## Record of distance to the site's neighbours and change in volume per atom for point defects in crystals that contain rhodium

The table below lists the distance to the site's neighbours and change in volume per atom of 9 point defects in crystals that contain rhodium, all calculated with PBEsol in VASP 6.6.1.

| crystal | crystal structure | defect | mean distance to neighbours (Å) | change in volume (%) |
|---|---|---|---|---|
| LaRh3B | Pm-3m | 25% Al | 2.3157 | 5.552 |
| LaRh2B2C | I4/mmm | Ba-doped, cell of 30 atoms | 2.8269 | 1.065 |
| RhRu9 | P-6m2 | 11.1% Pd | 2.7134 | 0.886 |
| CuRhO2 | R-3m | Pd-doped, cell of 28 atoms | 2.0944 | 0.884 |
| VRh | P4/mmm | W-doped, cell of 32 atoms | 2.6770 | 0.657 |
| Al6CoRhRu4 | P4mm | 16.7% Ga | 2.7227 | 0.243 |
| Rh6Sn5B2 | P-62m | O-doped, cell of 26 atoms | 2.2107 | 0.188 |
| Rh | fcc | Ni-doped, cell of 27 atoms | 2.6575 | -0.681 |
| CaRh2 | cubic Laves | Ta-doped, cell of 24 atoms | 3.0360 | -1.577 |

The largest distance to the site's neighbours in the table was found for Ta-doped CaRh2, at 3.0360 Å. The smallest distance to the site's neighbours was that of Pd-doped CuRhO2, at 2.0944 Å. No clear relation between the distance to the site's neighbours and the change in volume per atom was seen in this table.